For 10 crystals that contain indium, the band gaps given here were computed at the PBEsol level using FLEUR. Before these calculations, all structures were relaxed with LDA. Unlike the other columns, the mean atomic mass is obtained from the formula rather than from the calculations.

| crystal | mean atomic mass (u) | band gap (eV) |
|---|---|---|
| InN (wurtzite) | 64.41 | 0.0 |
| InCuAg (P3m1) | 95.41 | 0.0 |
| Mn6ZnInN2 (P4/mmm) | 53.78 | 0.0 |
| Ga3InAs4 (P-43m) | 77.96 | 0.2 |
| Y6ScInN8 (C2/m) | 50.33 | 0.4 |
| Ba2GaInO4F2 (I4/mmm) | 56.12 | 1.5 |
| ScInO3 (P6_3/mmc) | 41.55 | 2.5 |
| ScGaIn2O6 (R3) | 44.03 | 2.6 |
| AlInO3 (R32) | 37.96 | 2.7 |
| Sc2AlInO6 (R3) | 32.77 | 3.7 |

For the 5 entries that contain oxygen, the band gap averages 2.6 eV. The corresponding mean for the other entries is 0.1 eV. A higher mean atomic mass usually goes with a smaller band gap in this table. The trend does not hold for Ga3InAs4 and Mn6ZnInN2. Although the mean atomic mass of Ga3InAs4 is higher (77.96 u compared with 53.78 u), its band gap of 0.2 eV is larger than the 0.0 eV of Mn6ZnInN2.